For 11 crystals that contain zinc, the mean nearest-neighbour distance, formation energy and density were calculated with MACE-MPA-0 using MACE 0.3.16, and the table gives the results. The mean atomic mass comes from the chemical formula, not from the calculations.

\begin{tabular}{lrrrr}
\hline
crystal & mean nearest-neighbour distance (Å) & formation energy (eV/atom) & mean atomic mass (u) & density (g/cm³) \\
\hline
Mg2ZnO3 (P6\_3mc) & 1.992 & -2.369 & 27.00 & 3.67 \\
Mg7ZnO8 (Cmmm) & 2.118 & -2.662 & 22.72 & 3.89 \\
Mg2ZnO3 (P-3m1) & 2.131 & -2.367 & 27.00 & 4.56 \\
Zn2SeS (Ima2) & 2.395 & -0.758 & 60.45 & 4.57 \\
Mg2Zn2CdO5 (R3m) & 2.011 & -1.933 & 37.18 & 4.69 \\
Zn3SO2 (Imm2) & 2.055 & -1.243 & 43.37 & 4.99 \\
Zn2Be3CdTe3Se3 (P31m) & 2.391 & -0.555 & 74.16 & 5.08 \\
LiZnFe2As2 (Pmma) & 2.439 & -0.273 & 55.64 & 6.37 \\
ZnCdO2 (Pm) & 2.210 & -1.250 & 52.45 & 7.33 \\
ZnNi12Ge3 (Im-3m) & 2.521 & -0.246 & 61.72 & 8.99 \\
ZnPt (CsCl type) & 2.664 & -0.534 & 130.23 & 14.86 \\
\hline
\end{tabular}

The highest formation energy in the table belongs to ZnNi12Ge3, at −0.246 eV/atom, and the lowest to Mg7ZnO8, at −2.662 eV/atom. In most pairs, the crystal with the higher formation energy also has the higher mean atomic mass. Compare LiZnFe2As2 with Zn2Be3CdTe3Se3: the formation energy is −0.273 eV/atom against −0.555 eV/atom, while the mean atomic mass is 55.64 u against 74.16 u, so LiZnFe2As2 has the lower mean atomic mass despite the higher formation energy. Likewise, the formation energy of ZnNi12Ge3 is higher than that of ZnPt, −0.246 eV/atom against −0.534 eV/atom, yet the mean atomic mass of ZnNi12Ge3 is lower, 61.72 u against 130.23 u.